**Calculated mean nearest-neighbour distance, elastic constant C13 and bulk modulus for crystals that contain niobium**

The table below lists the mean nearest-neighbour distance, elastic constant C13 and bulk modulus of 16 crystals that contain niobium, all calculated with MACE-MPA-0 in MACE.

```
crystal     structure  mean nearest-neighbour distance (Å)  C13 (GPa)  bulk modulus (GPa)
SrNbAl2O6      P4/mmm                               1.9889        105              186.17
Hf2NbSiC4        P3m1                               2.0517        110              139.86
NbV3C4         P4/mmm                               2.0690        132              311.47
TiNbO4         P4/mmm                               2.1458        114              240.09
NbVBC             R3m                               2.1521        199              280.23
Na2TaNbO6      P4/mmm                               2.1601         77              182.62
HfNb3N4         P-6m2                               2.2260        239              338.91
CaNbSO2        P4/mmm                               2.2715         58              139.77
TiNbSiC        P4/mmm                               2.3447         80              190.36
NbCo6Si6       P6/mmm                               2.3601        118              208.51
NaLiNbSbS6         R3                               2.4933          7               25.77
NbPdSi          P-62m                               2.5105        172              193.17
NbSe        NiAs type                               2.6415        135              164.94
NbAlMo           P3m1                               2.7317        138              190.14
NbRu           P4/mmm                               2.7638        143              203.21
NbAlTe2         P-3m1                               2.8992         19               31.12
```

HfNb3N4 has the highest elastic constant C13 in the table at 239 GPa, while NaLiNbSbS6 has the lowest at 7 GPa. Crystals with a higher elastic constant C13 tend to have a higher bulk modulus as well, though the trend is not strict. The trend breaks for NbPdSi relative to NbV3C4, where a higher elastic constant C13 (172 GPa rather than 132 GPa) comes with a bulk modulus that is lower, namely 193.17 GPa rather than 311.47 GPa.